The values in the table come from MACE-MPA-0 calculations in MACE and give the elastic constant C33, transverse speed of sound and bulk modulus of 20 crystals that contain oxygen.

| crystal | structure | C33 (GPa) | transverse speed of sound (km/s) | bulk modulus (GPa) |
|---|---|---|---|---|
| BaSrCa2Sb2O | I4mm | 77.8 | 2.5 | 42.9 |
| SnPbBi2O6 | R-3 | 106.2 | 1.9 | 68.5 |
| CdHgC2O6 | R-3 | 73.1 | 1.8 | 80.2 |
| BaBiAsO6 | P312 | 93.8 | 2.4 | 80.7 |
| EuZrSO2 | P4/mmm | 81.9 | 2.9 | 83.2 |
| La2SnPbO6 | R-3 | 106.5 | 2.3 | 83.7 |
| SrCdO2 | P4/mmm | 183.8 | 3.0 | 98.4 |
| La2ScInO6 | R3 | 89.2 | 3.0 | 98.4 |
| GdV2BiO8 | I-4m2 | 258.7 | 2.5 | 109.3 |
| LiCuO2 | R-3m | 179.4 | 3.2 | 116.8 |
| La2LuInO6 | R3 | 154.3 | 2.5 | 120.6 |
| Ba2GaSbO6 | P4/mmm | 147.0 | 3.4 | 121.8 |
| ScPb2SbO6 | P4/mmm | 253.8 | 3.1 | 142.3 |
| Hf6CO | P312 | 254.2 | 2.2 | 143.9 |
| AlGaAg2O4 | P-3m1 | 439.3 | 3.1 | 147.7 |
| Ba2TaAlO6 | P4/mmm | 191.3 | 3.7 | 148.1 |
| YScAl2O6 | P-3m1 | 263.7 | 4.5 | 173.6 |
| V2O3 | R-3c | 247.9 | 3.6 | 189.6 |
| VBO3 | R-3c | 254.8 | 4.4 | 193.9 |
| ScHfTaO6 | P4_2nm | 431.3 | 3.6 | 201.2 |

The elastic constant C33 is highest for AlGaAg2O4, at 439.3 GPa, and lowest for CdHgC2O6, at 73.1 GPa. Crystals with a higher elastic constant C33 tend to have a higher bulk modulus as well, though the relation is not strict. Compared with Ba2TaAlO6, GdV2BiO8 has a higher elastic constant C33, 258.7 GPa against 191.3 GPa, but a bulk modulus that is lower, 109.3 GPa against 148.1 GPa. Another exception appears with AlGaAg2O4 and VBO3. The elastic constant C33 of AlGaAg2O4 is higher, 439.3 GPa compared with 254.8 GPa for VBO3, but its bulk modulus (147.7 GPa) is lower than that of VBO3 (193.9 GPa). The mean elastic constant C33 is 298.1 GPa among the 3 crystals that contain aluminium and 176.1 GPa among the others.